Computed minimum optical phonon frequency and density for crystals that contain gallium

We calculate the minimum optical phonon frequency and density of 14 crystals that contain gallium with PET-MAD-S 1.6, using UPET, and collect the values in the table below.

```json
[
  {"crystal": "Al3Ga4P7 (R3m)", "min. optical phonon at Γ (cm⁻¹)": 46.00, "density (g/cm³)": 3.36},
  {"crystal": "NaGaF4 (R-3m)", "min. optical phonon at Γ (cm⁻¹)": -110.70, "density (g/cm³)": 4.21},
  {"crystal": "GaSbAsP (R3m)", "min. optical phonon at Γ (cm⁻¹)": 48.38, "density (g/cm³)": 4.38},
  {"crystal": "AlGa3P2N2 (Cmm2)", "min. optical phonon at Γ (cm⁻¹)": 131.74, "density (g/cm³)": 4.43},
  {"crystal": "Al3GaSb4 (Amm2)", "min. optical phonon at Γ (cm⁻¹)": 42.31, "density (g/cm³)": 4.50},
  {"crystal": "GaIn2P3 (Cmcm)", "min. optical phonon at Γ (cm⁻¹)": -249.98, "density (g/cm³)": 4.70},
  {"crystal": "AlGa2SbAs2 (Cm)", "min. optical phonon at Γ (cm⁻¹)": 54.85, "density (g/cm³)": 4.89},
  {"crystal": "AlGa2InSb4 (Cm)", "min. optical phonon at Γ (cm⁻¹)": 40.01, "density (g/cm³)": 5.22},
  {"crystal": "AlGa5Sb6 (C222)", "min. optical phonon at Γ (cm⁻¹)": 55.39, "density (g/cm³)": 5.27},
  {"crystal": "YSc2GaN4 (I-4m2)", "min. optical phonon at Γ (cm⁻¹)": -155.15, "density (g/cm³)": 5.31},
  {"crystal": "YAlGaN3 (Imm2)", "min. optical phonon at Γ (cm⁻¹)": -248.08, "density (g/cm³)": 5.76},
  {"crystal": "Y3ScGa2N6 (Pmmm)", "min. optical phonon at Γ (cm⁻¹)": -246.14, "density (g/cm³)": 5.80},
  {"crystal": "GaSb (I-4m2)", "min. optical phonon at Γ (cm⁻¹)": 75.03, "density (g/cm³)": 6.78},
  {"crystal": "ZnGa8Pt (C222)", "min. optical phonon at Γ (cm⁻¹)": 18.07, "density (g/cm³)": 7.35}
]
```

The density does not follow the minimum optical phonon frequency in any clear way here. The 3 crystals that contain yttrium have a mean minimum optical phonon frequency of -216.46 cm⁻¹, the others a mean of 13.74 cm⁻¹. In this table, a negative frequency denotes an imaginary mode. Such a mode shows that the crystal does not remain stable in the given structure.